## Table of formation energy and net spin moment per atom for crystals of four elements

The table holds calculated formation energy and net spin moment per atom. It covers 10 crystals of four elements. The method is PBE+U, and the program is VASP. Unlike the other columns, the mean atomic mass needs no calculation. It is fixed by the formula.

```
crystal               formation energy (eV/atom)  net moment per atom (μB)  mean atomic mass (u)
V3Pb4SeO13 (R3m)                          -1.854                      0.14                 60.41
BaYFe4O7 (P1)                             -2.264                      0.08                 43.20
Ba2FeSi2O7 (P-42_1m)                      -3.130                      0.00                 41.56
CrTeO3F (P2_1/c)                          -2.117                      0.50                 41.10
Sr2Zn5Co2F18 (P-1)                        -2.885                      0.00                 35.63
ScNbVO6 (P-1)                             -3.094                      0.11                 31.64
Al3Co5O9F (Pm)                            -2.176                      0.17                 29.92
NaV3Fe2O8 (R3m)                           -2.149                      0.43                 29.68
V2FeNiO8 (C2/m)                           -1.863                      0.50                 28.70
Na4VFe3O8 (C2/m)                          -1.946                      0.81                 27.40
```

Where the net spin moment per atom is larger, the formation energy is usually higher too. CrTeO3F and V3Pb4SeO13 run against this tendency. The net spin moment per atom of CrTeO3F is larger, at 0.50 μB against 0.14 μB. Yet its formation energy is lower, at -2.117 eV/atom against -1.854 eV/atom.